### A table of effective electron mass and density for crystals that contain antimony

Here we look at 10 crystals that contain antimony. Their effective electron mass and density, as listed below, are results of calculations with r2SCAN, performed in VASP. We should point out that the mean atomic mass is simply obtained from the formula and was not calculated.

| crystal | structure | mean atomic mass (u) | electron mass (mₑ) | density (g/cm³) |
|---|---|---|---|---|
| HfIrSb | half-Heusler | 164.16 | 0.218 | 13.12 |
| Ga3Sb2As5 | Imm2 | 82.73 | 0.186 | 4.96 |
| AlGaInSbAs2 | Pm | 80.52 | 0.052 | 5.00 |
| LiCdSb | P6_3mc | 80.37 | 0.048 | 5.43 |
| Ga5Sb3P2 | Imm2 | 77.58 | 0.064 | 5.14 |
| AgSbS2 | Pnma | 73.44 | 0.363 | 5.12 |
| Al5Sb4As | Cm | 69.69 | 0.328 | 4.12 |
| Al3SbAs2 | Imm2 | 58.76 | 0.327 | 3.91 |
| MgSb2O6 | Cmmm | 40.42 | 0.279 | 5.91 |
| Li6SbAs | P4/nmm | 29.79 | 0.393 | 3.13 |

The effective electron mass ranges from 0.048 mₑ for LiCdSb to 0.393 mₑ for Li6SbAs. In most cases, a crystal whose effective electron mass is larger has a mean atomic mass that is lower. Not every crystal fits this picture. For HfIrSb the effective electron mass is 0.218 mₑ, which is larger than the 0.048 mₑ of LiCdSb, but for LiCdSb the mean atomic mass is 80.37 u, and that of HfIrSb, 164.16 u, is higher. The same kind of deviation appears for AgSbS2 and MgSb2O6. The effective electron mass is larger for AgSbS2 (0.363 mₑ) than for MgSb2O6 (0.279 mₑ), and yet AgSbS2 has the higher mean atomic mass, 73.44 u compared with 40.42 u. Of the crystals in the table, 3 contain gallium. Their mean effective electron mass is 0.101 mₑ, whereas the remaining crystals have a mean of 0.279 mₑ.